The table below gives the mean nearest-neighbour distance and formation energy of 10 crystals of space group P-6, calculated with PBEsol in VASP.

| crystal | mean nearest-neighbour distance (Å) | formation energy (eV/atom) |
|---|---|---|
| Hf3Sn3P5N3 | 2.2115 | -0.286 |
| Ru3Mo3SiGe2 | 2.4594 | -0.160 |
| TaWCN | 2.0666 | -0.521 |
| Sc3V3N8 | 1.8197 | -1.123 |
| Ag3Pb3AsP2 | 2.7605 | 0.083 |
| TaVCN | 2.0154 | -0.660 |
| TaV4WC6 | 2.1243 | -0.159 |
| V3Al3As8 | 2.3889 | 0.092 |
| Pd3W3Si2Ge | 2.4454 | -0.145 |
| TiTaWN3 | 2.0497 | -1.214 |

Of the crystals listed, Ag3Pb3AsP2 has the largest mean nearest-neighbour distance, at 2.7605 Å, and Sc3V3N8 the smallest mean nearest-neighbour distance, at 1.8197 Å. Taken as a whole, the table suggests that a larger mean nearest-neighbour distance usually accompanies a higher formation energy. One departure from the trend involves V3Al3As8 and Ru3Mo3SiGe2. The formation energy is 0.092 eV/atom for V3Al3As8 and -0.160 eV/atom for Ru3Mo3SiGe2, whereas the mean nearest-neighbour distance is 2.3889 Å and 2.4594 Å respectively, so the mean nearest-neighbour distance of V3Al3As8 is smaller despite its higher formation energy.